Computed maximum zone-centre phonon frequency without LO shift, Fermi velocity, minimum optical phonon frequency and density of crystals of space group P4/mmm that contain palladium

Listed below are 14 crystals of space group P4/mmm that contain palladium together with their maximum zone-centre phonon frequency without LO shift, Fermi velocity, minimum optical phonon frequency and density. The values come from PBEsol calculations performed in VASP.

| crystal | max. phonon at Γ, no LO shift (cm⁻¹) | mean Fermi velocity (×10⁵ m/s) | min. optical phonon at Γ (cm⁻¹) | density (g/cm³) |
|---|---|---|---|---|
| Fe2PdRu | 237.26 | 2.00 | 126.9 | 10.193 |
| MgTiPd2 | 278.25 | 3.17 | 95.4 | 7.545 |
| TiCdPd2 | 226.55 | 3.22 | 99.1 | 9.609 |
| Mn2CoPd | 288.78 | 3.27 | 161.3 | 8.907 |
| Zr2NiPd | 207.89 | 3.51 | 51.0 | 8.500 |
| CdPdO2 | 604.91 | 3.53 | −203.4 | 8.514 |
| PdRh | 233.43 | 3.59 | 178.8 | 12.412 |
| TiPd | 232.40 | 3.92 | 167.3 | 8.583 |
| PdMoSi2 | 340.33 | 3.92 | 52.0 | 7.809 |
| PdGeO2 | 619.13 | 4.04 | −300.1 | 7.263 |
| FePd3 | 260.68 | 4.54 | 104.8 | 11.207 |
| AuPd | 195.39 | 5.06 | 128.7 | 16.039 |
| AgPd2Sn | 188.58 | 5.13 | 98.1 | 11.157 |
| PdRuSi2 | 405.87 | 5.28 | 69.7 | 8.372 |

The highest density in the table belongs to AuPd (16.039 g/cm³), and the lowest to PdGeO2 (7.263 g/cm³). Taken as a whole, the entries with a higher density also show a higher minimum optical phonon frequency in most cases. The trend does not hold for CdPdO2 and MgTiPd2. Although the density of CdPdO2 is higher (8.514 g/cm³ compared with 7.545 g/cm³), its minimum optical phonon frequency of −203.4 cm⁻¹ is lower than the 95.4 cm⁻¹ of MgTiPd2. CdPdO2 and PdRuSi2 have nearly the same density (8.514 g/cm³ and 8.372 g/cm³) but clearly different minimum optical phonon frequencies (−203.4 cm⁻¹ and 69.7 cm⁻¹). Negative entries in the phonon frequency table should be read as imaginary frequencies, and they indicate that the structure is not stable in this form.